Mean nearest-neighbour distance and degree of spin polarisation near the Fermi level of crystals that contain iron

The table below gives the mean nearest-neighbour distance and degree of spin polarisation near the Fermi level of 7 crystals that contain iron, calculated with OFR2 in VASP.

```
crystal,structure,mean nearest-neighbour distance (Å),degree of spin polarisation (%)
Fe2Ni2Pd5Si,P4/mmm,2.579,66
Fe3Pt,Cu3Au type,2.613,64
FeNi,P4/mmm,2.475,43
InFe,P6/mmm,2.645,34
FeSb,P6/mmm,2.670,34
FeSn,P6/mmm,2.637,13
Fe3Sn,Cu3Au type,2.663,9
```

The degree of spin polarisation near the Fermi level ranges from 9 % for Fe3Sn up to 66 % for Fe2Ni2Pd5Si. There is a general tendency for the mean nearest-neighbour distance to be smaller where the degree of spin polarisation near the Fermi level is higher, although the pattern is not strict. An exception is FeSb compared with FeSn: although the degree of spin polarisation near the Fermi level of FeSb is higher (34 % against 13 %), its mean nearest-neighbour distance is larger (2.670 Å against 2.637 Å).